Crystals of three elements: volume per atom, effective hole mass and minimum direct gap

Listed here are 6 crystals of three elements with their volume per atom, effective hole mass and minimum direct gap, each obtained from a PBE+U calculation in Quantum ESPRESSO.

| crystal | volume per atom (Å³) | hole mass (mₑ) | minimum direct gap (eV) |
|---|---|---|---|
| ScCuTe2 (P3m1) | 27.1 | 0.2 | 0.9 |
| ZnHgS2 (P3m1) | 23.5 | 0.2 | 0.4 |
| ScCuS2 (P3m1) | 18.9 | 0.5 | 1.9 |
| ZnBeS2 (R3m) | 17.4 | 0.5 | 3.2 |
| ZrGeO4 (Cmmm) | 11.5 | 1.8 | 1.3 |
| HfGeO4 (Cmmm) | 11.3 | 1.7 | 1.5 |

- At 27.1 Å³, the volume per atom of ScCuTe2 is the largest in the set, while HfGeO4 comes lowest with 11.3 Å³.
- Looking across the table, effective hole mass tends to fall as volume per atom rises, although the trend is not strict.
- Against this trend, ZrGeO4 has a larger volume per atom than HfGeO4 (11.5 Å³ and 11.3 Å³), but its effective hole mass of 1.8 mₑ is larger than the 1.7 mₑ of HfGeO4.